## Results for crystals that contain magnesium: density, mean nearest-neighbour distance and formation energy

The density, mean nearest-neighbour distance and formation energy given here for 11 crystals that contain magnesium were obtained by calculation, with SevenNet-0 as the method and SevenNet as the code. The mean atomic mass is taken from the chemical formula and does not depend on the calculations.

```
crystal       structure  density (g/cm³)  mean nearest-neighbour distance (Å)  formation energy (eV/atom)  mean atomic mass (u)
Mg2Hg2Te3Se        Pmm2             5.58                                 2.76                      -0.560                 113.9
MgZnSnSe4          C2/m             4.93                                 2.54                      -0.578                  74.9
MgAg2GeSe2S2       Fmm2             4.47                                 2.41                      -0.486                  66.8
BaMgF4             R-3m             4.30                                 2.24                      -3.454                  39.6
MgZnGeO3           P3m1             4.27                                 2.02                      -1.640                  35.1
Mg6ZnO7            R-3m             3.94                                 2.13                      -2.531                  23.1
Mg2SiSnAs4          I-4             3.91                                 2.49                      -0.317                  61.9
Mg2Al3GaO8         R-3m             3.89                                 1.95                      -2.801                  23.4
SrMgF4           Cmc2_1             3.73                                 2.08                      -3.692                  31.3
MgAl5              C2/m             2.53                                 2.85                       0.016                  26.5
Li4Mg              C2/m             0.87                                 2.85                      -0.020                  10.4
```

Comparing the columns shows that a higher formation energy mostly accompanies a larger mean nearest-neighbour distance, even if the pattern has exceptions. The comparison between BaMgF4 and MgZnGeO3 departs from this pattern, since BaMgF4 has the larger mean nearest-neighbour distance, 2.24 Å against 2.02 Å, while its formation energy is lower, -3.454 eV/atom against -1.640 eV/atom.